# Films that contain indium: ionisation energy and electron affinity

We calculated the ionisation energy and electron affinity for 10 films that contain indium, using HSE06@PBE in GPAW, and collected the results in the table that follows. The crystal structures were relaxed beforehand with r2SCAN, and these calculations start from those structures.

```
crystal          crystal structure    film  ionisation energy (eV)  electron affinity (eV)
GaIn2AsP2(010)                Imm2  12.3 Å                     5.3                   3.821
InAlN2(010)                 Pna2_1  10.0 Å                     6.3                   3.966
Ga4InP5(010)                    Cm   3.9 Å                     6.0                   3.430
Ga2InAsP2(010)                  Cm   4.0 Å                     5.8                   3.358
InAlSb2(11-20)                P3m1   4.5 Å                     5.5                   3.485
InP(11-20)                wurtzite   8.4 Å                     5.8                   3.655
Al2InAs3(11-20)               P3m1   4.1 Å                     5.9                   3.347
AlIn2P3(010)                    Cc   3.5 Å                     6.0                   3.088
InI(001)                      Cmcm   7.0 Å                     5.7                   3.169
InTlS2(100)                 I4/mcm   7.7 Å                     6.6                   4.608
```

InTlS2(100) comes out with the largest electron affinity in the table, 4.608 eV, while AlIn2P3(010) has the smallest, 3.088 eV. Knowing the electron affinity of a crystal here doesn't tell you much about its ionisation energy, since the two aren't related in any obvious way.